What follows is a table of effective electron mass, Grüneisen parameter and lattice parameter b for 10 crystals of space group Cm that contain selenium, computed with PBEsol in VASP.

| crystal | electron mass (mₑ) | Grüneisen parameter at 300 K | b (Å) |
|---|---|---|---|
| Mg4Te3Se | 0.20 | 0.300 | 4.4838 |
| Mg2TeSe | 0.19 | 0.324 | 4.4026 |
| Mg4TeSe3 | 0.19 | 0.352 | 4.3082 |
| Mg3ZnSe4 | 0.16 | 0.433 | 4.1487 |
| Cd2SeS | 0.08 | 0.335 | 4.2183 |
| ZnCdSe2 | 0.07 | 0.554 | 4.1277 |
| Cd4Se3S | 0.07 | 0.321 | 4.2638 |
| ZnCd3Se4 | 0.06 | 0.432 | 4.2153 |
| Cd2TeSe | 0.05 | 0.363 | 4.4609 |
| Cd4TeSe3 | 0.05 | 0.330 | 4.3831 |

ZnCdSe2 has the largest Grüneisen parameter in the table, at 0.554. The smallest Grüneisen parameter belongs to Mg4Te3Se, at 0.300. On the whole, the Grüneisen parameter goes down as the lattice parameter b goes up: where the lattice parameter b is larger, the Grüneisen parameter is mostly smaller. An example that does not fit is Cd2TeSe, whose lattice parameter b of 4.4609 Å is larger than the 4.2638 Å of Cd4Se3S, while its Grüneisen parameter, at 0.363, is larger than the 0.321 of Cd4Se3S. Among the 3 crystals that contain zinc, the Grüneisen parameter averages 0.473, while the other crystals average 0.332.